Calculated effective electron mass, band gap and effective hole mass of crystals that contain tellurium

The table below lists the effective electron mass, band gap and effective hole mass of 20 crystals that contain tellurium, all calculated with PBE in GPAW. The crystal structures used here had been relaxed beforehand with PBEsol.

```
crystal	structure	electron mass (mₑ)	band gap (eV)	hole mass (mₑ)
Cd4Te3Se	P3m1	0.06	0.4	0.16
Cd3TeSeS	Cc	0.07	0.6	0.18
MgZnHgTe3	C222	0.08	0.8	0.19
MgZn2CdTe4	Pm	0.10	1.3	0.27
Al3GaAg4Te4Se4	C2	0.10	0.8	0.26
Zn4Te3Se	P3m1	0.11	0.7	0.23
MgZn2Te3	P-4m2	0.12	1.6	0.29
AlGaHgTe4	I-4	0.12	1.2	0.22
RbBiTe2	P6_3/mmc	0.15	1.0	1.16
Zn4Be2Te2Se3S	Cm	0.17	1.1	0.27
Zn6Be2TeSeS6	Pm	0.19	1.0	0.35
Mg4Te3Se	P3m1	0.21	2.1	0.52
Pb6TeS5	P3m1	0.28	0.7	0.32
BaTe	rock salt	0.37	1.5	0.35
NaBiTe2	R3m	0.37	0.9	0.29
WTeO6	P2_1	0.56	0.5	1.40
SnTeO4	Pnma	1.00	1.5	1.68
K2TeO3	P-3	1.17	3.5	2.14
MnZnCd2Te4	Cm	1.19	0.6	0.17
PbTe2O6	P2_1/c	2.67	1.8	2.07
```

Of all the crystals here, PbTe2O6 has the largest effective electron mass (2.67 mₑ), while Cd4Te3Se has the smallest (0.06 mₑ). Crystals with a larger effective electron mass tend to have a larger effective hole mass as well. Not every pair follows the trend. Compare MnZnCd2Te4 and RbBiTe2: the effective electron mass is 1.19 mₑ for MnZnCd2Te4 and 0.15 mₑ for RbBiTe2, while the effective hole mass is 0.17 mₑ and 1.16 mₑ, so here the effective hole mass is smaller for the crystal whose effective electron mass is larger. The 4 crystals that contain oxygen have a mean effective electron mass of 1.35 mₑ, while the others average 0.23 mₑ.